**Calculated band gap and effective electron mass of crystals of three elements**

The following 7 crystals of three elements were calculated with PBE, using Quantum ESPRESSO. For each crystal the table shows the band gap and effective electron mass. We took the structures as relaxed with rev-vdW-DF2 and did not relax them again.

| crystal | band gap (eV) | electron mass (mₑ) |
|---|---|---|
| B2PN (Pmm2) | 1.3 | 0.7 |
| Sc4GeTe7 (P-3m1) | 0.4 | 0.6 |
| MgPb3O4 (I4mm) | 2.1 | 0.5 |
| Sc2Ge2Te5 (P-3m1) | 0.6 | 0.5 |
| ZnGeO2 (Cmc2_1) | 1.3 | 0.4 |
| GePbO2 (P4mm) | 1.0 | 0.3 |
| GeBi4Te7 (P-3m1) | 0.4 | 0.1 |

Looking at the effective electron mass column, the largest value is 0.7 mₑ for B2PN and the smallest is 0.1 mₑ for GeBi4Te7. In this table there is no clear relation between the band gap and the effective electron mass.